Elastic constant C13, Young's modulus and elastic constant C33 for a set of crystals that contain cobalt

Using PET-OMat-S in UPET, we obtained the elastic constant C13, Young's modulus and elastic constant C33 of 13 crystals that contain cobalt. The table shows them.

| crystal | C13 (GPa) | Young's modulus (GPa) | C33 (GPa) |
|---|---|---|---|
| Co2Rh2Ru (I4/mmm) | 138 | 323.21 | 294 |
| TiCo3Rh3Mo (P4mm) | 161 | 318.61 | 333 |
| Mn3Fe8Co (R32) | 73 | 302.51 | 371 |
| Al4CoRh2Ru (P4mm) | 120 | 270.03 | 330 |
| GaFe2Co3 (P4/mmm) | 148 | 205.46 | 233 |
| FeCoNi2 (P4mm) | 139 | 192.11 | 253 |
| Fe5Co3Pd2 (P4/mmm) | 148 | 185.72 | 230 |
| Co3NiCu3Hg (P-6m2) | 101 | 139.51 | 249 |
| NbAl2Co (I-4m2) | 120 | 110.88 | 172 |
| CoAg2Sn2 (P-6m2) | 58 | 101.90 | 158 |
| ZnCoO2 (P3m1) | 97 | 97.09 | 197 |
| AlCo5Ag6 (P3m1) | 76 | 94.72 | 179 |
| Co3Ag3Sn2 (R-3m) | 58 | 68.70 | 165 |

The Young's modulus ranges from 68.70 GPa for Co3Ag3Sn2 to 323.21 GPa for Co2Rh2Ru. A trend links the two properties. When the elastic constant C33 is higher, the Young's modulus is usually higher as well. Mn3Fe8Co and Co2Rh2Ru go against this trend. The elastic constant C33 of Mn3Fe8Co is higher (371 GPa against 294 GPa). Yet its Young's modulus is lower: 302.51 GPa against 323.21 GPa. Another exception involves ZnCoO2 and NbAl2Co. ZnCoO2 has the higher elastic constant C33, with 197 GPa compared with 172 GPa for NbAl2Co. Even so, its Young's modulus of 97.09 GPa is lower than the 110.88 GPa of NbAl2Co. On average, the Young's modulus is 303.95 GPa for the 3 crystals that contain rhodium. For the rest, it is 149.86 GPa.